# Computed transverse speed of sound, volume per atom, Young's modulus and longitudinal speed of sound of crystals that contain germanium

The table holds calculated transverse speed of sound, volume per atom, Young's modulus and longitudinal speed of sound. It covers 13 crystals that contain germanium. The method is MACE-MPA-0, and the program is MACE.

| crystal | structure | transverse speed of sound (km/s) | volume per atom (Å³) | Young's modulus (GPa) | longitudinal speed of sound (km/s) |
|---|---|---|---|---|---|
| Au2GeO2 | C2/c | 1.30 | 16.4 | 46.70 | 2.8 |
| Cd2Cu2Ag2GeSnSe8 | C2 | 1.60 | 26.4 | 37.98 | 3.4 |
| CoPt5Si2Ge | Pm | 1.72 | 14.5 | 121.62 | 4.1 |
| NiPt2Ge2 | Amm2 | 1.97 | 15.4 | 134.14 | 4.2 |
| ZnCd2CuGe2O8 | Pm | 2.39 | 11.5 | 94.41 | 4.3 |
| HfWGeC | R3m | 2.22 | 14.6 | 166.61 | 4.4 |
| Ni4PtGe | P-6m2 | 1.72 | 12.4 | 93.63 | 4.6 |
| MnCoIrGe | F-43m | 2.00 | 13.2 | 132.69 | 4.9 |
| Zn2Cd2GeSnO8 | Pmm2 | 2.76 | 12.8 | 127.30 | 5.6 |
| HfGe2SnO8 | C222 | 3.13 | 12.6 | 161.91 | 6.1 |
| HfSiGe2Sn4O16 | Fmmm | 3.84 | 11.3 | 250.55 | 6.9 |
| Mo3Si4Ge2 | Fmm2 | 4.72 | 14.1 | 380.70 | 7.7 |
| Si3GeO8 | Cmmm | 6.27 | 8.5 | 444.20 | 10.4 |

The transverse speeds of sound mostly follow the longitudinal speeds of sound. A crystal with a higher longitudinal speed of sound usually has a higher transverse speed of sound. Compare Ni4PtGe with ZnCd2CuGe2O8. The longitudinal speed of sound of Ni4PtGe, 4.6 km/s, is higher than the 4.3 km/s of ZnCd2CuGe2O8. The transverse speed of sound of Ni4PtGe, 1.72 km/s, is lower than the 2.39 km/s of ZnCd2CuGe2O8. This goes against the tendency. The longitudinal speed of sound ranges from 2.8 km/s for Au2GeO2 to 10.4 km/s for Si3GeO8. These calculations do not show whether each crystal can be made. Some of them exist only on paper.